Computed maximum atomic spin moment and work function of films with (010) faces

Using the unnamed code with r2SCAN, we calculated the maximum atomic spin moment and work function of 9 films with (010) faces. Here are the numbers. The crystal structures used here had been relaxed beforehand with PBEsol.

```
crystal,crystal structure,film,max. spin moment of an atom (μB),work function (eV)
BaCuF4(010),Cmc2_1,21.4 Å,0.80,5.601
CoRh(010),Amm2,3.7 Å,2.17,4.652
FeCoNi(010),Imm2,8.8 Å,3.07,4.484
ScMnNi2P2(010),Pmc2_1,6.9 Å,3.44,3.035
Fe2Ni(010),Immm,6.8 Å,3.05,4.374
Nb2VWO8(010),Cmm2,6.8 Å,1.50,4.958
Sr3Fe2O5(010),Immm,5.7 Å,3.15,2.274
Mn2Fe3Co5Ni5(010),–,"9 Å, Mn at the surface",3.74,4.369
FeNiB(010),–,"8 Å, Fe at the surface",2.76,3.799
```

For the maximum atomic spin moment, the range runs from 0.80 μB for BaCuF4(010) up to 3.74 μB for Mn2Fe3Co5Ni5(010). Broadly speaking, the crystals whose maximum atomic spin moment is larger are the ones whose work function is smaller. One exception is FeCoNi(010) compared with FeNiB(010): FeCoNi(010) has the larger maximum atomic spin moment of the two (3.07 μB against 2.76 μB), yet its work function is larger (4.484 eV against 3.799 eV). The mean maximum atomic spin moment is 3.21 μB for the group of 5 crystals that contain nickel, against 1.91 μB outside that group.